**Calculated values for films that contain gallium, ionisation energy and band gap**

This memo covers 12 films that contain gallium. Their ionisation energy and band gap come from r2SCAN+D3(BJ) calculations run in GPAW and are given in the table that follows. Before these calculations, all structures had been relaxed with PBE.

```
crystal          crystal structure                     film  ionisation energy (eV)  band gap (eV)
Ga2O3(100)                    C2/m                   12.1 Å                   7.418          2.593
Ga2S3(11-20)                  R-3c                    6.2 Å                   6.459          1.554
LiGaSe2(11-20)                 R3m                    8.1 Å                   6.040          1.708
GaInAsP(11-20)                P3m1                    4.1 Å                   5.790          2.156
AlGaTlP3(010)                 Imm2                    4.0 Å                   5.498          1.634
GaAlAs2(11-20)                   –  10 Å, As at the surface                   5.439          1.149
GaInAs2(11-20)                P3m1                    8.4 Å                   5.378          1.442
GaCuSe2(110)                 I-42d                    8.0 Å                   5.324          1.252
GaIn2As3(11-20)               P3m1                    8.6 Å                   5.198          1.173
Ga3Sb2P(100)                 I-4m2                    4.2 Å                   4.950          0.836
GaN(001)                 rock salt                    8.5 Å                   4.904          0.593
GaSb(110)              zinc blende                    8.8 Å                   4.787          0.751
```

The ionisation energy spans a range from 4.787 eV for GaSb(110) up to 7.418 eV for Ga2O3(100). Sorting by band gap and by ionisation energy gives broadly similar orders, since crystals with a larger band gap tend to have a higher ionisation energy. A counterexample: GaInAsP(11-20) (band gap 2.156 eV, ionisation energy 5.790 eV) and Ga2S3(11-20) (band gap 1.554 eV, ionisation energy 6.459 eV). The band gap of GaInAsP(11-20) is larger, yet its ionisation energy is lower. GaCuSe2(110) and GaAlAs2(11-20) form a further exception. GaCuSe2(110) has 1.252 eV for its band gap and GaAlAs2(11-20) has 1.149 eV, so the band gap of GaCuSe2(110) is larger. Even so, GaCuSe2(110) has an ionisation energy of 5.324 eV, which is lower than the 5.439 eV of GaAlAs2(11-20).